Crystals that contain lead: formation energy and density

The following formation energy and density values were obtained from SIESTA calculations with LDA. The set comprised 12 crystals that contain lead.

```
crystal	formation energy (eV/atom)	density (g/cm³)
TiSnPb2O6 (I4mm)	-2.216	8.853
NbPb2O4 (I4/mmm)	-2.126	9.289
PbSO3 (P2_1/m)	-1.694	6.952
Ti2Pb2P3F3 (Pmmm)	-1.508	6.472
Ag2SnPbS4 (C2/m)	-0.430	6.991
HgPb3Te3Se (Amm2)	-0.338	8.847
Pb4As2O (I4/mmm)	-0.254	9.381
Mg2Pb (CdI2 type)	-0.043	5.810
SiPbP2 (P3m1)	0.098	4.905
GePbP2 (P3m1)	0.185	5.347
SnPbSbH (Amm2)	0.187	8.331
Ge2Pb5C3 (R3m)	1.137	8.934
```

The formation energy and the density appeared unrelated for this set. A mean density of 5.575 g/cm³ was found for the 3 crystals that contain phosphorus, compared with 8.154 g/cm³ for the remainder. Of all entries, Pb4As2O had the highest density (9.381 g/cm³) and SiPbP2 the lowest (4.905 g/cm³). Similar formation energy did not mean similar density here: GePbP2 and SnPbSbH had 0.185 eV/atom and 0.187 eV/atom, but 5.347 g/cm³ and 8.331 g/cm³.